Table of elastic constant C33, volume per atom, basal-plane thermal expansion coefficient at 300 K and Debye temperature for crystals that contain boron

This table covers 13 crystals that contain boron. For each of them it gives the elastic constant C33, volume per atom, basal-plane thermal expansion coefficient at 300 K and Debye temperature. The values come from PET-OMAD-S calculations run in UPET 0.3.1.

\begin{tabular}{lrrrrr}
\hline
crystal & structure & C33 (GPa) & volume per atom (Å³) & basal-plane thermal expansion coefficient at 300 K (×10⁻⁶/K) & elastic Debye temperature (K) \\
\hline
VB2 & P6/mmm & 462 & 7.7 & 4 & 1111.30 \\
B2PN & P3m1 & 618 & 8.7 & 5 & 1136.36 \\
InB2N3 & P3m1 & 643 & 8.7 & 8 & 722.77 \\
OsB2 & P6\_3/mmc & 792 & 8.9 & 4 & 575.35 \\
ReB2 & P6\_3/mmc & 910 & 9.0 & 4 & 704.30 \\
InBPN & R3m & 299 & 13.7 & 6 & 490.36 \\
B2SbAs & R3m & 256 & 15.7 & 6 & 496.89 \\
AlB2As3 & I-4m2 & 195 & 16.4 & -2 & 477.40 \\
AlBSbP & P3m1 & 220 & 19.2 & -7 & 425.55 \\
Al2BAs3 & P3m1 & 177 & 19.8 & 6 & 400.70 \\
GaBSb2 & P-4m2 & 113 & 22.7 & 5 & 296.89 \\
AlBSb2 & R3m & 162 & 23.1 & -4 & 311.77 \\
Ga2BSb3 & P3m1 & 126 & 24.7 & 8 & 265.23 \\
\hline
\end{tabular}

ReB2 has the highest elastic constant C33 of the table, 910 GPa. GaBSb2 has the lowest, 113 GPa. Crystals with a higher Debye temperature mostly have a higher elastic constant C33 as well. An exception appears with VB2 and OsB2. With 1111.30 K, VB2 has the higher Debye temperature, while OsB2 has 575.35 K. The elastic constant C33 of VB2, 462 GPa, is lower than the 792 GPa of OsB2. B2PN and ReB2 likewise contradict the tendency. Of the two, B2PN has the higher Debye temperature (1136.36 K versus 704.30 K). The elastic constant C33 of B2PN (618 GPa) is still lower than that of ReB2 (910 GPa). Split the table into the 5 crystals that contain antimony and the others. The mean elastic constant C33 is 175 GPa in the first group. It is 512 GPa in the second.